For this exercise we took 11 crystals that contain oxygen and calculated their band gaps with mBJ, using VASP 6.6.1. The results are in the table. As a first step, done beforehand, the crystal structures had been relaxed with r2SCAN. The column with the mean atomic mass was taken from the formulas, not from the calculations.

| crystal | band gap (eV) | mean atomic mass (u) |
|---|---|---|
| ZrHf2O6 (Immm) | 4.83 | 60.47 |
| La2LuY3O9 (P3m1) | 4.98 | 57.57 |
| LuScO3 (R3c) | 5.53 | 53.58 |
| YScTa2O8 (P2) | 5.31 | 51.98 |
| LuScTaNbO8 (P2) | 4.48 | 51.81 |
| LaLuAl2O6 (R32) | 5.15 | 46.38 |
| CaTi2PbO6 (I-42m) | 2.31 | 43.90 |
| ZrHfTi2O8 (P2) | 4.01 | 41.12 |
| Sr2SiO4 (I4/mmm) | 5.98 | 38.19 |
| CaZn3O4 (I-42m) | 3.34 | 37.53 |
| LaYSi2O7 (C2) | 5.01 | 36.00 |

The band gap was largest for Sr2SiO4 at 5.98 eV and smallest for CaTi2PbO6 at 2.31 eV. In this set of crystals, the mean atomic mass told us little about the band gap. We saw no clear pattern between them.